**Volume per atom and density across crystals that contain cadmium**

Below you'll find 13 crystals that contain cadmium with their volume per atom and density. These are calculated values. The method was PET-OMAD-S, run in UPET.

```
crystal	structure	volume per atom (Å³)	density (g/cm³)
Cd2HgC3N6	C2/m	13.3	5.670
CdHg3O4	Pm-3m	13.8	11.689
Ti2CdSi	Pmmm	16.0	6.136
CdCN2	I-42d	16.6	3.822
MgCd7Si4	P-43m	21.4	5.983
Zn6Cd2TeSeS6	Pm	22.0	4.794
Zn3Cd3Se2S4	P3m1	23.0	4.941
BeCd2Se3	I-4m2	24.0	5.439
Mg2CdSe2S	Cmc2_1	25.6	3.799
Cd2SiSnAs4	Fmm2	25.8	5.394
ZnCdHgSe3	Imm2	26.3	6.477
Cd3SnTe4	I4/mmm	27.8	7.225
ZnCd2Hg3Te6	P3m1	33.4	6.868
```

I see no clear relation between density and volume per atom in this table. The density of a crystal is its mean atomic mass divided by its volume per atom. With u and Å³ as units, the ratio times 1.6605 is in g/cm³.

The 3 crystals that contain tellurium have a mean volume per atom of 27.7 Å³. The others average 20.6 Å³. With 3.822 g/cm³ and 3.799 g/cm³, CdCN2 and Mg2CdSe2S are close in density. In volume per atom they are not, at 16.6 Å³ against 25.6 Å³. The volume per atom of ZnCd2Hg3Te6 is the largest here, 33.4 Å³. The volume per atom of Cd2HgC3N6 is the smallest, 13.3 Å³.